# Calculated change in volume per atom and maximum gap near the Fermi level of point defects in crystals that contain arsenic

Table 1 gives calculated values of change in volume per atom and maximum gap near the Fermi level for 8 point defects in crystals that contain arsenic. The calculations used PBEsol and were run in GPAW 26.7.0.

```
crystal	crystal structure	defect	change in volume (%)	max. gap near the Fermi level (eV)
Al3In2As3P2	R3m	S-doped, cell of 30 atoms	0.1	0.3
Al2SbAs	R3m	25% Si	-3.4	0.4
GaAs	zinc blende	6.25% Si	-0.2	0.4
AlAs	zinc blende	25% Sn	6.9	0.5
B3SbAs2	P3m1	Te-doped, cell of 24 atoms	2.2	0.6
GaAlAs2	F-43m	12.5% Sn	1.9	0.6
Al5AsP4	I-4m2	Ge-doped, cell of 30 atoms	1.1	1.1
Al2AsP	R3m	Se-doped, cell of 52 atoms	-0.3	1.3
```

At 1.3 eV, the maximum gap near the Fermi level of Se-doped Al2AsP is the largest in the set. At 0.3 eV, that of S-doped Al3In2As3P2 is the smallest. Within this table, the maximum gap near the Fermi level and the change in volume per atom show no evident correlation. The 3 crystals that contain phosphorus have a mean maximum gap near the Fermi level of 0.9 eV. The remaining crystals average 0.5 eV.